## Films that contain platinum and their work function, density of states near the Fermi level, maximum atomic spin moment and surface energy

For 13 films that contain platinum we compute the work function, density of states near the Fermi level, maximum atomic spin moment and surface energy with PBE, using Quantum ESPRESSO, and collect the results in the table below.

| crystal | crystal structure | film | work function (eV) | DOS within 0.2 eV of the Fermi level (states/eV per atom) | max. spin moment of an atom (μB) | surface energy (J/m²) |
|---|---|---|---|---|---|---|
| Fe2NiPt3(001) | P2/m | 13.2 Å | 5.1 | 1.019 | 3.2 | 1.8 |
| FeNiPt(100) | Imm2 | 5.4 Å | 4.6 | 1.123 | 3.2 | 2.1 |
| Fe2Ni9Pt(0001) | P-3m1 | 18.6 Å | 5.1 | 1.136 | 3.1 | 2.1 |
| MnPt3(111) | Cu3Au type | 4.5 Å | 5.2 | 1.173 | 4.0 | 1.6 |
| Fe2NiPt(110) | Pmmm | 6.4 Å | 4.9 | 0.889 | 3.0 | 1.9 |
| Ni3Pt(001) | C2/c | 7.3 Å | 5.1 | 1.721 | 0.8 | 2.1 |
| Ni2Pt(100) | Immm | 5.3 Å | 4.8 | 1.931 | 0.9 | 2.1 |
| Ni3Pt2(100) | C2/m | 7.5 Å | 5.2 | 1.658 | 0.9 | 2.1 |
| CoNiPt2(110) | Pmmm | 4.4 Å | 5.3 | 1.550 | 2.2 | 1.7 |
| NiPdPt2(110) | Pmmm | 4.5 Å | 5.4 | 1.811 | 1.0 | 1.5 |
| NiPt(110) | P4/mmm | 9.6 Å | 5.3 | 1.560 | 0.9 | 2.1 |
| FeNiPt2(110) | P4/mmm | 3.8 Å | 5.1 | 1.314 | 3.3 | 2.1 |
| MnFeCoPt(110) | P4mm | 6.1 Å | 4.8 | 0.636 | 3.8 | 1.9 |

Among these crystals, MnPt3(111) has the largest maximum atomic spin moment, 4.0 μB, and Ni3Pt(001) the smallest, 0.8 μB. The maximum atomic spin moment and the density of states near the Fermi level largely run against each other: where the maximum atomic spin moment is larger, the density of states near the Fermi level is usually lower. One exception concerns MnPt3(111) and Fe2NiPt(110): MnPt3(111) has the larger maximum atomic spin moment, 4.0 μB compared with 3.0 μB, but its density of states near the Fermi level, 1.173 states/eV per atom, is higher than the 0.889 states/eV per atom of Fe2NiPt(110). The mean maximum atomic spin moment is 3.3 μB among the 6 crystals that contain iron and 1.5 μB among the others.